**Worked example: change in volume per atom and maximum gap near the Fermi level of point defects in crystals that contain gallium**

Below are 15 point defects in crystals that contain gallium. For each one the change in volume per atom and maximum gap near the Fermi level were calculated with r2SCAN, using VASP.

```json
[
  {"crystal": "Li3AlGa2O6", "crystal structure": "C2/m", "defect": "Zn-doped, cell of 48 atoms", "change in volume (%)": 2.776, "max. gap near the Fermi level (eV)": 4.582},
  {"crystal": "Ga2B3N5", "crystal structure": "Cm", "defect": "Sn-doped, cell of 30 atoms", "change in volume (%)": 3.118, "max. gap near the Fermi level (eV)": 2.511},
  {"crystal": "GaAlN2", "crystal structure": "P3m1", "defect": "4.17% C", "change in volume (%)": 0.458, "max. gap near the Fermi level (eV)": 2.493},
  {"crystal": "Al3GaP4", "crystal structure": "Cc", "defect": "12.5% C", "change in volume (%)": -6.045, "max. gap near the Fermi level (eV)": 1.631},
  {"crystal": "AlGa4P5", "crystal structure": "Imm2", "defect": "20% C", "change in volume (%)": -9.064, "max. gap near the Fermi level (eV)": 1.384},
  {"crystal": "Al2Ga2As3P", "crystal structure": "P-4m2", "defect": "C-doped, cell of 32 atoms", "change in volume (%)": -3.407, "max. gap near the Fermi level (eV)": 1.366},
  {"crystal": "Al5GaAs6", "crystal structure": "P3m1", "defect": "5% Si", "change in volume (%)": -0.410, "max. gap near the Fermi level (eV)": 1.087},
  {"crystal": "Ga3As2P", "crystal structure": "Cm", "defect": "16.7% Cd", "change in volume (%)": 3.439, "max. gap near the Fermi level (eV)": 0.773},
  {"crystal": "Ga3InN4", "crystal structure": "P3m1", "defect": "8.33% Sn", "change in volume (%)": 2.787, "max. gap near the Fermi level (eV)": 0.597},
  {"crystal": "AlGa3In2N6", "crystal structure": "P3m1", "defect": "O-doped, cell of 36 atoms", "change in volume (%)": 0.731, "max. gap near the Fermi level (eV)": 0.597},
  {"crystal": "SrGaSiH", "crystal structure": "P3m1", "defect": "Ge-doped, cell of 36 atoms", "change in volume (%)": -0.051, "max. gap near the Fermi level (eV)": 0.540},
  {"crystal": "Al2GaIn2Sb5", "crystal structure": "Cm", "defect": "25% Hg", "change in volume (%)": -0.578, "max. gap near the Fermi level (eV)": 0.518},
  {"crystal": "Al2Ga2P3N", "crystal structure": "C2", "defect": "Ge-doped, cell of 32 atoms", "change in volume (%)": 4.812, "max. gap near the Fermi level (eV)": 0.322},
  {"crystal": "Ga4Sb3As", "crystal structure": "I-42m", "defect": "Se-doped, cell of 32 atoms", "change in volume (%)": 1.400, "max. gap near the Fermi level (eV)": 0.283},
  {"crystal": "GaIn2As3", "crystal structure": "Imm2", "defect": "Ge-doped, cell of 30 atoms", "change in volume (%)": 0.072, "max. gap near the Fermi level (eV)": 0.238}
]
```

Of all the crystals, Ge-doped Al2Ga2P3N has the largest change in volume per atom. It is 4.812 %. At the other end stands AlGa4P5 with 20% C, with −9.064 %. There is no clear connection between the maximum gap near the Fermi level and the change in volume per atom in these data.

5 crystals in the table contain nitrogen. Their mean change in volume per atom is 2.381 %. The other crystals have a mean change in volume per atom of −1.187 %. The maximum gap near the Fermi level of AlGa4P5 with 20% C is 1.384 eV, close to the 1.366 eV of C-doped Al2Ga2As3P. The change in volume per atom, however, is −9.064 % for AlGa4P5 with 20% C and −3.407 % for C-doped Al2Ga2As3P.